This table holds calculated band gaps for 8 crystals of space group R3m that contain sulfur. I ran the calculations in GPAW at the LDA level. I had relaxed the crystal structures with r2SCAN before these calculations. The mean atomic mass is listed for reference and follows from the formula alone.

| crystal | band gap (eV) | mean atomic mass (u) |
|---|---|---|
| AlHgSbS | 0.0 | 95.3 |
| ZnHgSeS | 0.0 | 94.3 |
| ZnAlSbS | 0.0 | 61.5 |
| CdPbTeS | 0.1 | 119.8 |
| ZnAlAsS | 1.1 | 49.8 |
| Zn2SeS | 1.3 | 60.4 |
| ZnAlPS | 1.9 | 38.8 |
| Mg3CdSeS3 | 2.1 | 45.1 |

As a rule, the band gap falls as the mean atomic mass rises in this table, though not in every case. I note CdPbTeS and ZnHgSeS as one departure from the rule. The mean atomic mass of CdPbTeS (119.8 u) is higher than that of ZnHgSeS (94.3 u), and still its band gap, 0.1 eV, is larger than 0.0 eV. A similar mean atomic mass does not mean a similar band gap here: ZnAlSbS (61.5 u) and Zn2SeS (60.4 u) have a band gap of 0.0 eV and 1.3 eV. For ZnAlPS 1.9 eV, ZnAlAsS 1.1 eV, ZnAlSbS 0.0 eV, I find the band gap falling with each step down the group.